The table lists the density and volume per atom of 12 crystals that contain lanthanum, as calculated with SevenNet-0 in SevenNet 0.13.0. It should be kept in mind that the mean atomic mass is given by the formula alone.

```
crystal            structure  mean atomic mass (u)  density (g/cm³)  volume per atom (Å³)
LaScAl2O6                R32                    33              5.3                 10.50
LaCeB4C4                P4/m                    37              5.5                 11.25
LaYAl2O6                 R-3                    38              5.8                 10.79
LaFeO3      cubic perovskite                    49              6.5                 12.38
LaScAlBiO6               I-4                    52              7.0                 12.18
Sr2LaTaO6             P4/mmm                    59              6.1                 16.20
Ba2LaNbO6               C2/m                    60              6.0                 16.68
LaAgO2                 P-6m2                    70              6.2                 18.59
LaLuO3                  Imma                    72              8.1                 14.86
LaLuO3                I4/mcm                    72              8.2                 14.64
La2GaNi2As              Imm2                    90              7.0                 21.27
LaFe2Pb2              I4/mmm                   133             10.2                 21.68
```

The smallest volume per atom was calculated for LaScAl2O6 and the largest for LaFe2Pb2, with values of 10.50 Å³ and 21.68 Å³ respectively. A tendency is seen for the volume per atom to rise with the mean atomic mass: a higher mean atomic mass mostly goes with a larger volume per atom. One exception is given by LaLuO3 (I4/mcm), whose mean atomic mass (72 u) is higher than that of Ba2LaNbO6 (60 u) while its volume per atom (14.64 Å³) is smaller than that of Ba2LaNbO6 (16.68 Å³). Averaged over the 3 crystals that contain aluminium, the volume per atom is 11.16 Å³, while the remaining crystals average 16.39 Å³. Some of these crystals exist only on paper, and calculations of this kind do not show whether all of them can be made.